Here you will find calculated values of the density and volume per atom for 10 crystals of two elements. The calculations were done with AM05 in SIESTA.

```
crystal     structure  density (g/cm³)  volume per atom (Å³)
TiO2         I4_1/amd              3.9                  11.5
TiRh        CsCl type              8.7                  14.4
LiCl        rock salt              2.1                  16.9
Li2Se    antifluorite              2.8                  18.0
KF          rock salt              2.5                  19.1
GaP          wurtzite              4.1                  20.2
CdS       zinc blende              5.4                  22.3
SnAs        rock salt              6.6                  24.2
SnSe             Pnma              6.1                  27.0
SrCl2        fluorite              3.1                  28.3
```

Comparing the volume per atom with the density across the table, no clear pattern appears. A crystal's density equals its mean atomic mass divided by its volume per atom. In units of u and Å³, a factor of 1.6605 converts this to g/cm³. The largest volume per atom in the table belongs to SrCl2, at 28.3 Å³. The smallest belongs to TiO2, at 11.5 Å³.